Collected here are the surface energy and work function of 10 films that contain nickel, as obtained from PBEsol calculations in VASP.

```
crystal         crystal structure    film  surface energy (J/m²)  work function (eV)
ZnGa4Ni(100)                 C2/m  10.0 Å                   0.95                 4.3
NiAg2Sn(100)               Pmn2_1   6.8 Å                   0.96                 4.7
Al3Ni2Au3(110)               P4mm   9.2 Å                   1.05                 4.8
LaNi2As2(100)              P4/nmm   8.4 Å                   1.17                 4.0
NiAg(11-20)               WC type   6.7 Å                   1.39                 4.5
NiH(001)                rock salt   7.4 Å                   1.54                 5.0
NiPdGe2(010)               Pmc2_1  18.0 Å                   1.67                 4.4
Al3Ni(010)                   Pnma   7.3 Å                   1.74                 3.7
CoNiGe2(010)               Pmn2_1   5.3 Å                   2.34                 4.7
FeNi(110)                  P4/mmm   8.8 Å                   2.74                 4.7
```

With 5.0 eV, NiH(001) shows the largest work function of the set, whereas Al3Ni(010), at 3.7 eV, shows the smallest work function. Comparing work function with surface energy across the table reveals no clear pattern.